This table holds calculated minimum direct gap, mean nearest-neighbour distance and surface energy for 8 films with (10-10) faces that contain phosphorus. The method was PBE, and the program was the unnamed code.

| crystal | crystal structure | film | minimum direct gap (eV) | mean nearest-neighbour distance (Å) | surface energy (J/m²) |
|---|---|---|---|---|---|
| GaP(10-10) | wurtzite | 16.8 Å | 1.48 | 2.3550 | 0.65 |
| Ga5InAs3P3(10-10) | P31m | 6.0 Å | 1.39 | 2.4005 | 0.54 |
| Al6As5P(10-10) | P31m | 12.1 Å | 1.70 | 2.4262 | 0.65 |
| AlGa2In3As3P3(10-10) | P31m | 6.2 Å | 1.23 | 2.4516 | 0.44 |
| Ga6Sb3AsP2(10-10) | P31m | 18.7 Å | 0.21 | 2.4692 | 0.32 |
| LiMgP(10-10) | P-62m | 22.7 Å | 0.77 | 2.5457 | 0.87 |
| In6SbAs2P3(10-10) | P31m | 19.5 Å | 0.41 | 2.6112 | 0.40 |
| In6Sb3AsP2(10-10) | P31m | 6.7 Å | 1.10 | 2.6504 | 0.35 |

Crystals with a larger mean nearest-neighbour distance mostly have a smaller minimum direct gap. In6Sb3AsP2(10-10) and Ga6Sb3AsP2(10-10) go against this tendency. The mean nearest-neighbour distance of In6Sb3AsP2(10-10) is 2.6504 Å and that of Ga6Sb3AsP2(10-10) is 2.4692 Å, but the minimum direct gap of In6Sb3AsP2(10-10), 1.10 eV, is larger than that of Ga6Sb3AsP2(10-10), 0.21 eV. The 3 crystals that contain antimony have a mean minimum direct gap of 0.57 eV, the others one of 1.31 eV.